The values of defect formation energy, maximum shift of a host atom and outward shift of the neighbours in the table come from PBEsol calculations in GPAW on 14 point defects in crystals that contain tungsten.

| crystal | crystal structure | defect | defect formation energy (eV) | max. shift of a host atom (Å) | mean outward shift of neighbours (Å) |
|---|---|---|---|---|---|
| WMoSi2Ge2 | P4mm | Mo vacancy, cell of 23 atoms | 3.308 | 0.069 | -0.034 |
| W3SeS5 | – | W vacancy (next to 4 S and 2 Se), sheet, cell of 26 atoms | 6.632 | 0.118 | -0.025 |
| WGe2 | I4/mmm | W-on-Ge antisite, cell of 27 atoms | 2.388 | 0.085 | -0.022 |
| TaWMo | I4mm | Mo-on-Ta antisite, cell of 27 atoms | 0.400 | 0.019 | -0.019 |
| W2Mo3 | C2/m | Mo vacancy (site 2 of 2), cell of 24 atoms | 3.197 | 0.025 | -0.017 |
| WMo7 | Im-3m | Mo vacancy (next to 8 Mo), cell of 31 atoms | 2.998 | 0.031 | -0.015 |
| W2MoSi6 | C222 | Mo-on-W antisite, cell of 36 atoms | -0.589 | 0.008 | -0.004 |
| ReW3 | Pm-3n | Re-on-W antisite, cell of 32 atoms | 0.208 | 0.007 | -0.004 |
| W2MoSi5Ge | Cm | Mo-on-W antisite (next to 3 Ge and 7 Si), cell of 27 atoms | -0.529 | 0.008 | -0.002 |
| W3TeS5 | – | W vacancy (next to 6 S), sheet, cell of 26 atoms | 6.822 | 0.237 | 0.004 |
| WSi2 | I4/mmm | W-on-Si antisite, cell of 27 atoms | 3.418 | 0.037 | 0.016 |
| W2Mo2Si5Ge3 | Pm | Si-on-W antisite (next to 4 Ge and 6 Si), cell of 24 atoms | 4.094 | 0.219 | 0.030 |
| WS3 | Imma | S vacancy (3-fold site), cell of 31 atoms | 1.975 | 0.207 | 0.075 |
| WSe2 | – | Se-on-W antisite, sheet, cell of 36 atoms | 5.748 | 0.197 | 0.113 |

Of all entries, the W vacancy in W3TeS5 has the largest maximum shift of a host atom, at 0.237 Å, and the Re-on-W antisite in ReW3 has the smallest, at 0.007 Å. A higher defect formation energy tends to go with a larger maximum shift of a host atom in this set. The W-on-Si antisite in WSi2 and the S vacancy in WS3 run against this tendency: the W-on-Si antisite in WSi2 has the higher defect formation energy of the two (3.418 eV against 1.975 eV), yet its maximum shift of a host atom, 0.037 Å, is smaller than that of the S vacancy in WS3, 0.207 Å. The study treats neutral defects only and takes the pure elements as the source and sink of exchanged atoms.